The table lists the maximum gap near the Fermi level and defect formation energy of 6 aluminium vacancies in crystals that contain antimony, calculated with PBEsol in Quantum ESPRESSO.

```
crystal      crystal structure                                                                  defect  max. gap near the Fermi level (eV)  defect formation energy (eV)
AlGaSbAs                   R3m                                            Al vacancy, cell of 27 atoms                                0.38                         2.849
AlSb                  wurtzite  Al vacancy, +0.8% biaxial strain in the (0001) plane, cell of 35 atoms                                0.64                         2.589
Al2SbAs                     Cm                              Al vacancy (site 5 of 6), cell of 23 atoms                                0.24                         2.616
Al3InSb2As2               Pmm2                              Al vacancy (site 3 of 3), cell of 31 atoms                                0.23                         2.629
GaAlSb2                     Pm                              Al vacancy (site 1 of 3), cell of 23 atoms                                0.26                         2.120
Al4SbAs2P                   Pm                    Al vacancy (next to 3 As and 1 Sb), cell of 31 atoms                                0.36                         2.797
```

The Al vacancy in AlSb has the largest maximum gap near the Fermi level, 0.64 eV, while the Al vacancy in Al3InSb2As2 has the smallest, 0.23 eV. No clear connection between the maximum gap near the Fermi level and the defect formation energy appears in these data. Defect energies are for neutral defects, with atoms exchanged with the pure elements.